## Effective electron mass and minimum direct gap computed for crystals of four elements

For 7 crystals of four elements, the effective electron mass and minimum direct gap were calculated with WC in GPAW and are given in the table. Prior to these calculations, the structures had been relaxed with r2SCAN. The mean atomic mass column follows directly from the formula, not from the calculations.

| crystal | mean atomic mass (u) | electron mass (mₑ) | minimum direct gap (eV) |
|---|---|---|---|
| Ga3In3AsP5 (P3m1) | 65.3 | 0.05 | 0.5 |
| InCu2BTe4 (I-4) | 95.4 | 0.07 | 0.6 |
| Al3AsPN (Imm2) | 33.5 | 0.16 | 0.4 |
| Cd2Pb2Te3Se (P3m1) | 137.6 | 0.23 | 1.2 |
| Ba2ZnB2O6 (R-3m) | 41.6 | 0.46 | 3.6 |
| SrCaZr2O6 (P4/mmm) | 40.6 | 0.50 | 3.3 |
| Pb2CBr2O3 (P4/mbm) | 79.3 | 0.52 | 2.6 |

A minimum direct gap of 3.6 eV is calculated for Ba2ZnB2O6, the largest value in the table. The smallest, 0.4 eV, belongs to Al3AsPN. The effective electron mass mostly increases along with the minimum direct gap. An exception is Ba2ZnB2O6: its minimum direct gap is larger than that of Pb2CBr2O3 (3.6 eV against 2.6 eV), yet its effective electron mass is smaller (0.46 mₑ against 0.52 mₑ). The 3 crystals that contain oxygen have a mean minimum direct gap of 3.2 eV, the others one of 0.7 eV.

The calculations do not indicate whether each crystal can be made, and some of those listed exist only on paper.